Calculations with PBE in SIESTA have now been completed for 8 films that contain aluminium, and the table presents the resulting density of states near the Fermi level and work function. The geometries were not relaxed in the present calculations. They had been relaxed earlier with LDA.

| crystal | crystal structure | film | DOS within 0.2 eV of the Fermi level (states/eV per atom) | work function (eV) |
|---|---|---|---|---|
| AlAu2(110) | I4/mmm | 11.7 Å | 0.23 | 4.636 |
| Al3NiPd(11-20) | P3m1 | 8.1 Å | 0.38 | 4.423 |
| Al5Ni2Cu2Pt(11-20) | P3m1 | 7.9 Å | 0.39 | 4.382 |
| ZnAl4Pt(100) | – | 9 Å, Al at the surface | 0.40 | 3.861 |
| Al3CoAu(11-20) | P3m1 | 6.1 Å | 0.45 | 4.438 |
| Al4CuRu(11-20) | R-3m | 8.1 Å | 0.46 | 4.195 |
| AlNi(10-11) | P6/mmm | 4.8 Å | 0.65 | 3.930 |
| Ti3AlCu2(010) | Pmmn | 16.7 Å | 0.78 | 3.257 |

The highest density of states near the Fermi level in the table belongs to Ti3AlCu2(010) (0.78 states/eV per atom), the lowest to AlAu2(110) (0.23 states/eV per atom). The table shows a tendency for the work function to decrease as the density of states near the Fermi level increases, though not without exceptions. This does not hold for Al3CoAu(11-20) and Al5Ni2Cu2Pt(11-20). The density of states near the Fermi level is 0.45 states/eV per atom for Al3CoAu(11-20) and 0.39 states/eV per atom for Al5Ni2Cu2Pt(11-20), while the work function is 4.438 eV and 4.382 eV, so the work function of Al3CoAu(11-20) is larger. Another exception concerns Al4CuRu(11-20) and ZnAl4Pt(100). With a density of states near the Fermi level of 0.46 states/eV per atom, Al4CuRu(11-20) exceeds ZnAl4Pt(100) (0.40 states/eV per atom) in this respect, but its work function (4.195 eV) is larger than that of ZnAl4Pt(100) (3.861 eV).